Crystals of space group P-6m2 that contain phosphorus: density, volume per atom and formation energy

These are my PET-OMat-S results from UPET for 10 crystals of space group P-6m2 that contain phosphorus, listing the density, volume per atom and formation energy of each.

```
crystal    density (g/cm³)  volume per atom (Å³)  formation energy (eV/atom)
AlCo6P4                6.8                 11.22                      -0.576
Co2GeP                 7.2                 12.83                      -0.347
Ta2Nb3P5               8.2                 16.10                      -0.963
InCd3As2P              5.8                 25.83                       0.019
Rb6AsP                 2.9                 43.72                      -0.204
MgCo6P4                6.7                 11.37                      -0.645
Ti2PI                  5.6                 18.93                      -0.684
CrMoP2                 6.5                 13.50                      -0.548
Cs6AsP                 3.8                 49.89                      -0.208
Ba3BiP                 4.3                 50.32                      -0.772
```

Of all the entries, Ba3BiP comes out with the largest volume per atom (50.32 Å³), while the smallest volume per atom belongs to AlCo6P4 (11.22 Å³). I see a tendency for a larger volume per atom to come with a lower density, with a few entries that don't follow it.

I'd point to Ta2Nb3P5 and MgCo6P4 as one exception. The volume per atom is 16.10 Å³ for Ta2Nb3P5 and 11.37 Å³ for MgCo6P4, while the density is 8.2 g/cm³ for Ta2Nb3P5 and 6.7 g/cm³ for MgCo6P4, so the density of Ta2Nb3P5 is higher despite its larger volume per atom. The density of Ta2Nb3P5 is higher than that of MgCo6P4 despite the larger volume per atom, simply because the mean atomic mass of Ta2Nb3P5 is 79.55 u, against 45.62 u for MgCo6P4. Likewise, Ba3BiP has a larger volume per atom than Rb6AsP (50.32 Å³ compared with 43.72 Å³), and still its density is higher, at 4.3 g/cm³ compared with 2.9 g/cm³. I would explain the higher density of Ba3BiP by its heavier atoms. They average 130.39 u, compared with 77.34 u in Rb6AsP, which outweighs the larger volume per atom. I get a mean volume per atom of 39.81 Å³ for the 3 crystals that contain arsenic and 19.18 Å³ for all others.